### On the gap between filled and empty levels and defect formation energy of point defects in crystals that contain tellurium

In this section we turn to 16 point defects in crystals that contain tellurium, whose gap between filled and empty levels and defect formation energy were calculated with PBEsol using VASP 6.6.1 and are set out in the table below.

| crystal | crystal structure | defect | gap between filled and empty levels (eV) | defect formation energy (eV) |
|---|---|---|---|---|
| ZnTe | zinc blende | Te-on-Zn antisite, cell of 32 atoms | 0.862 | 1.817 |
| Zn3Te2Se | P3m1 | Te vacancy (site 3 of 4), cell of 35 atoms | 0.559 | 2.970 |
| Pb4TeSe3 | R-3m | Se-on-Te antisite, cell of 32 atoms | 0.130 | -0.284 |
| Cd6TeSe5 | P3m1 | Se vacancy (site 2 of 5), cell of 35 atoms | 0.082 | 2.602 |
| Zn3Cd3Te4S2 | P3m1 | Te-on-S antisite (next to 4 Cd), cell of 36 atoms | 0.043 | 0.493 |
| SnPbTe2 | R-3m | Pb interstitial, cell of 29 atoms | 0.031 | 2.221 |
| MgZn3Te4 | I-42m | Zn vacancy (site 2 of 2), cell of 31 atoms | 0.000 | 2.425 |
| Ge2SnTe2Se | P3m1 | Se vacancy, cell of 23 atoms | 0.000 | 2.221 |
| BiSbTe3 | – | Sb-on-Te antisite (next to 4 Bi and 2 Sb), sheet, cell of 20 atoms | 0.000 | 1.201 |
| BiSb3Te3Se3 | – | Se-on-Sb antisite (next to 1 Se and 5 Te), sheet, cell of 20 atoms | 0.000 | 1.160 |
| Sn4Pb2Te3Se3 | P2/m | Te-on-Pb antisite (next to 2 Se and 4 Te), cell of 24 atoms | 0.000 | 1.418 |
| SnTe | rock salt | Sn-on-Te antisite, cell of 32 atoms | 0.000 | 1.804 |
| PbTe | rock salt | Pb interstitial, cell of 33 atoms | 0.000 | 3.395 |
| Hg3TeS2 | P3m1 | Hg-on-Te antisite, cell of 24 atoms | 0.000 | 1.261 |
| BiSb3Te2Se4 | – | Sb vacancy (site 3 of 3), sheet, cell of 19 atoms | 0.000 | 2.372 |
| SnSb2Te4 | – | Te-on-Sn antisite, sheet, cell of 28 atoms | 0.000 | 1.503 |

As far as this set of crystals is concerned, the defect formation energy gives no clear indication of the gap between filled and empty levels. The highest defect formation energy in the table belongs to the Pb interstitial in PbTe and the lowest to the Se-on-Te antisite in Pb4TeSe3, the two values being 3.395 eV and -0.284 eV. Throughout, the defects carry no charge, and their energies are referred to the pure elements as the source and sink of atoms.